This page collects the calculated density, lattice parameter c and band gap of 12 crystals of space group I4_1/a, obtained with PW91 in SIESTA.

| crystal | density (g/cm³) | c (Å) | band gap (eV) |
|---|---|---|---|
| Au2PbO4 | 10.71 | 10.364 | 0.22 |
| HfSnO4 | 8.51 | 10.679 | 2.60 |
| ZrHfO4 | 8.08 | 10.507 | 4.17 |
| HfSiO4 | 7.56 | 10.521 | 4.77 |
| HfTiO4 | 7.41 | 10.501 | 3.17 |
| LuVO4 | 6.89 | 11.122 | 2.47 |
| VInO4 | 5.54 | 11.196 | 1.53 |
| AgTcO4 | 5.35 | 11.853 | 1.43 |
| ZrSiO4 | 5.04 | 10.595 | 4.10 |
| KIO4 | 3.54 | 12.918 | 1.83 |
| KBrO4 | 2.98 | 13.727 | 2.58 |
| KClO4 | 2.48 | 13.740 | 5.04 |

KClO4 has the largest band gap in the table, 5.04 eV, and Au2PbO4 the smallest band gap, 0.22 eV. The band gap says little about the density in this set of crystals. The 4 crystals that contain hafnium have a mean band gap of 3.68 eV, the others one of 2.40 eV. With one element replaced by the next in its group, the band gap goes down each time: KClO4 5.04 eV, KBrO4 2.58 eV, KIO4 1.83 eV.